# Data set on films with (110) faces, with work function and density of states near the Fermi level

This entry records work function and density of states near the Fermi level of 8 films with (110) faces. The values were calculated with PBE, using GPAW.

```
crystal       crystal structure                     film  work function (eV)  DOS within 0.2 eV of the Fermi level (states/eV per atom)
Hf6C5(110)                 C2/m                    4.7 Å                 3.1                                                      0.735
TiCu(110)                P4/nmm                    8.8 Å                 4.3                                                      0.837
LuSe(110)             rock salt                    4.0 Å                 3.2                                                      1.020
WSi2(110)                I4/mmm                   11.4 Å                 4.3                                                      0.509
TaVC2(110)               P4/mmm                   10.9 Å                 3.9                                                      0.544
Ti2W3(110)                    –  11 Å, Ti at the surface                 4.4                                                      1.103
NiPt(110)                P4/mmm                   11.5 Å                 5.3                                                      1.497
Ni2SiGe(110)               Pmm2                    4.6 Å                 4.8                                                      0.403
```

Of the crystals listed, NiPt(110) had the highest density of states near the Fermi level, 1.497 states/eV per atom, and Ni2SiGe(110) the lowest density of states near the Fermi level, 0.403 states/eV per atom. The density of states near the Fermi level and the work function did not follow each other in any clear way here.